The table lists the change in volume per atom and distance to the site's neighbours of 11 point defects in crystals that contain selenium, calculated with MACE-MPA-0 in MACE 0.3.16.

```
crystal       crystal structure                      defect  change in volume (%)  mean distance to neighbours (Å)
Na4Ag4Te2SeS               I4mm  Cd-doped, cell of 24 atoms                 2.410                             3.09
Cu3AsSe4                  I-42m  Sb-doped, cell of 32 atoms                 1.544                             2.63
Pb2SeS                     C2/m                    6.25% Al                -1.650                             2.64
ZnAl2Te2Se2                  C2                      25% Si                -1.986                             2.47
Zn3Cd2Te3Se2                R3m                     11.1% P                -2.658                             2.40
LiGaSeS                  Pmn2_1  Pb-doped, cell of 32 atoms                 4.125                             2.86
Zn2SeS                     P3m1                      25% Sb                 2.166                             2.65
MgZn2Se3                   P3m1   B-doped, cell of 24 atoms                -3.645                             2.16
CdAg2SnSeS3                  Cm  Zn-doped, cell of 32 atoms                -1.073                             2.42
Cd6Te2Se3S                 P3m1                    5.56% Ga                -0.625                             2.61
SnSe                  rock salt  In-doped, cell of 32 atoms                -0.385                             3.02
```

Cd-doped Na4Ag4Te2SeS has the largest distance to the site's neighbours in the table, 3.09 Å. B-doped MgZn2Se3 has the smallest distance to the site's neighbours, 2.16 Å. Where the change in volume per atom is larger, the distance to the site's neighbours tends to be larger as well. Compare Zn2SeS with 25% Sb and In-doped SnSe: Zn2SeS with 25% Sb has the larger change in volume per atom (2.166 %, -0.385 %), but the smaller distance to the site's neighbours (2.65 Å, 3.02 Å). Another exception follows from Cd6Te2Se3S with 5.56% Ga and Pb2SeS with 6.25% Al. Although Cd6Te2Se3S with 5.56% Ga has a larger change in volume per atom (-0.625 %, against -1.650 % for Pb2SeS with 6.25% Al), its distance to the site's neighbours is smaller: 2.61 Å against 2.64 Å. The mean distance to the site's neighbours is 2.42 Å among the 4 crystals that contain zinc and 2.75 Å among the rest.